## Calculated band gap and effective electron mass for crystals of space group R-3m that contain oxygen

I ran PBE calculations in VASP 6.6.1 for 9 crystals of space group R-3m that contain oxygen, and the table gives the resulting band gap and effective electron mass. Measured band gaps are usually larger than those calculated with PBE.

| crystal | band gap (eV) | electron mass (mₑ) |
|---|---|---|
| Ge3SnBi4O14 | 2.41 | 0.83 |
| VO | 0.72 | 0.75 |
| Na2CdSe2O6 | 3.46 | 0.62 |
| K2CdSe2O6 | 3.53 | 0.61 |
| Rb2CdSe2O6 | 3.50 | 0.60 |
| Cs2CdSe2O6 | 3.44 | 0.60 |
| KBiO2 | 0.93 | 0.35 |
| K2Sn2O3 | 1.23 | 0.31 |
| LuAgO2 | 0.73 | 0.24 |

- There was no clear trend between the effective electron mass and the band gap in this set.
- The effective electron mass ranged from 0.24 mₑ for LuAgO2 up to 0.83 mₑ for Ge3SnBi4O14.
- Averaged over the 3 crystals that contain potassium, the effective electron mass was 0.42 mₑ. For the others the mean was 0.61 mₑ.